Crystals of space group P1: lattice parameter a, density, transverse speed of sound and bulk modulus

For each of 14 crystals of space group P1 the table gives lattice parameter a, density, transverse speed of sound and bulk modulus from MACE-MPA-0+D3(BJ) calculations run in MACE 0.3.16.

```
crystal	a (Å)	density (g/cm³)	transverse speed of sound (km/s)	bulk modulus (GPa)
Ti2SiGeN4O2	5.160	3.216	3.2	53
YAl2Ga2InN6	5.249	5.315	3.7	157
HfSiGe2N4O2	5.168	5.084	2.9	65
ZrSi3Ge2O12	5.126	3.517	2.6	36
Ge2SnS5O	5.618	3.558	2.0	30
CaAlGa3O7	5.596	3.995	3.0	100
AlIn7O12	5.430	7.093	3.2	168
Be2SiGeAs2P2	5.227	3.858	3.6	95
InAgTeS	7.434	5.541	1.4	44
Ge2SnS2O4	4.954	4.114	2.1	37
AlGa2In3N6	5.428	6.256	3.3	138
AlGa5In2O12	6.269	5.797	3.3	143
Al3Ga2InAs4P2	6.904	4.242	2.9	83
Al4Ga2Sb3AsP2	7.114	4.256	2.8	74
```

Sorting by transverse speed of sound roughly sorts by bulk modulus as well, with higher bulk moduli mostly among crystals of higher transverse speed of sound. Not every pair fits. Although the transverse speed of sound of Be2SiGeAs2P2 is higher than that of AlIn7O12 (3.6 km/s, 3.2 km/s), its bulk modulus, 95 GPa, is lower than the 168 GPa of AlIn7O12.

If the table is split, the 3 crystals that contain sulfur come to a mean transverse speed of sound of 1.8 km/s, the rest to 3.1 km/s. No crystal in the table exceeds YAl2Ga2InN6 in transverse speed of sound (3.7 km/s), and none falls below InAgTeS (1.4 km/s).